# Crystals with the antifluorite structure: lattice parameters a

Calculations with PET-MAD-S 1.6+D3(BJ) in UPET 0.3.1 gave the lattice parameters a shown here. The table contains 7 crystals with the antifluorite structure. The column with the mean atomic mass comes from the formula alone.

| crystal | mean atomic mass (u) | a (Å) |
|---|---|---|
| K2Te | 68.6 | 8.08 |
| Mg2Sn | 55.8 | 6.71 |
| K2Se | 52.4 | 7.59 |
| K2S | 36.8 | 7.32 |
| K2O | 31.4 | 6.31 |
| Mg2Si | 25.6 | 6.29 |
| Na2O | 20.7 | 5.44 |

Crystals with a higher mean atomic mass mostly have a larger lattice parameter a as well. This is a tendency, and exceptions occur. Mg2Sn and K2Se go against this tendency. Mg2Sn has the higher mean atomic mass of the two (55.8 u against 52.4 u). Yet its lattice parameter a is smaller (6.71 Å against 7.59 Å). The largest lattice parameter a in the table belongs to K2Te, at 8.08 Å. The smallest belongs to Na2O, at 5.44 Å. A mean lattice parameter a of 7.33 Å holds for the 4 crystals that contain potassium. The remaining crystals give a mean of 6.15 Å. In the series K2O 6.31 Å, K2S 7.32 Å, K2Se 7.59 Å, K2Te 8.08 Å, only one element changes, moving down its group. The lattice parameter a increases every time.